### Calculated maximum gap near the Fermi level, change in volume per atom, maximum atomic spin moment and distance to the site's neighbours of point defects in crystals that contain silicon

Below we give the maximum gap near the Fermi level, change in volume per atom, maximum atomic spin moment and distance to the site's neighbours for 6 point defects in crystals that contain silicon, as calculated with r2SCAN in VASP.

| crystal | crystal structure | defect | max. gap near the Fermi level (eV) | change in volume (%) | max. spin moment of an atom (μB) | mean distance to neighbours (Å) |
|---|---|---|---|---|---|---|
| Si3N4 | P31c | C-doped, cell of 28 atoms | 3.2 | 1.1 | 0.4 | 1.8125 |
| SiO2 | P3_221 | 16.7% Sb | 2.6 | 6.5 | 0.2 | 1.9738 |
| Si5GeN8 | I-4 | 20% In | 2.6 | 10.3 | 0.1 | 2.0421 |
| SiS2 | I-42d | Au-doped, cell of 24 atoms | 2.4 | 2.5 | 0.1 | 2.3522 |
| Mg2SiGeN4 | Pc | O-doped, cell of 32 atoms | 2.2 | 1.2 | 0.3 | 2.0054 |
| MgSiN2 | I-42d | Sb-doped, cell of 40 atoms | 1.6 | 2.8 | 0.3 | 2.3366 |

The maximum gap near the Fermi level and the distance to the site's neighbours run in opposite directions: where the maximum gap near the Fermi level is larger, the distance to the site's neighbours is usually smaller. Si5GeN8 with 20% In and O-doped Mg2SiGeN4 illustrate a departure: the maximum gap near the Fermi level is 2.6 eV for Si5GeN8 with 20% In and 2.2 eV for O-doped Mg2SiGeN4, but the distance to the site's neighbours of Si5GeN8 with 20% In (2.0421 Å) is larger than that of O-doped Mg2SiGeN4 (2.0054 Å).